**Lattice parameter c, volume per atom and band gap across crystals of space group P-4m2**

The table lists lattice parameter c, volume per atom and band gap for 10 crystals of space group P-4m2. All values were calculated with rSCAN in GPAW 26.7.0.

```
crystal  c (Å)  volume per atom (Å³)  band gap (eV)
In2SbAs  6.328                  31.7            0.0
HgCdSe2  6.151                  29.3            0.2
CdHgS2   5.891                  25.7            0.7
InCuSe2  5.780                  24.5            0.0
GaAlAs2  5.672                  22.9            1.4
Al2AsP   5.573                  21.6            1.6
Si3Ge    5.494                  20.7            0.6
GaBP2    5.176                  15.8            0.6
B2SbP    4.925                  14.6            0.7
GaAlN2   4.444                  11.0            3.4
```

Ranking by volume per atom gives the ranking by lattice parameter c without a single change. At the top of the volume per atom range is In2SbAs, with 31.7 Å³. At the bottom is GaAlN2, with 11.0 Å³.